# Calculated mean nearest-neighbour distance, net spin moment per atom and formation energy for crystals of space group P6_3/mmc

For 6 crystals of space group P6_3/mmc, the mean nearest-neighbour distance, net spin moment per atom and formation energy were calculated with PBE+D3(BJ), using GPAW, and the results are collected in the following table. The mean atomic mass is included for reference. It is derived from the formula, not from the calculations.

```
crystal  mean nearest-neighbour distance (Å)  mean atomic mass (u)  net moment per atom (μB)  formation energy (eV/atom)
VSbTe4                                2.8614                   114                      0.19                     -0.0787
VSbSe4                                2.6537                    81                      0.18                     -0.2773
FeSe2                                 2.4149                    71                      0.62                     -0.2377
VSe2                                  2.4809                    70                      0.29                     -0.6924
VSbS4                                 2.5090                    50                      0.15                     -0.4327
VS2                                   2.3453                    38                      0.25                     -0.9934
```

As the mean nearest-neighbour distance increases, the mean atomic mass mostly increases too. Not every pair follows this pattern. For VSbS4 the mean nearest-neighbour distance is 2.5090 Å and for FeSe2 it is 2.4149 Å, so VSbS4 has the larger mean nearest-neighbour distance, yet the mean atomic mass of VSbS4, 50 u, is lower than the 71 u of FeSe2. Of the crystals listed, VSbTe4 has the largest mean nearest-neighbour distance, 2.8614 Å, and VS2 the smallest, 2.3453 Å. Consider the series VSbS4 2.5090 Å, VSbSe4 2.6537 Å, VSbTe4 2.8614 Å. Only one element differs from step to step, each time the next one down its group, and the mean nearest-neighbour distance becomes larger at each step.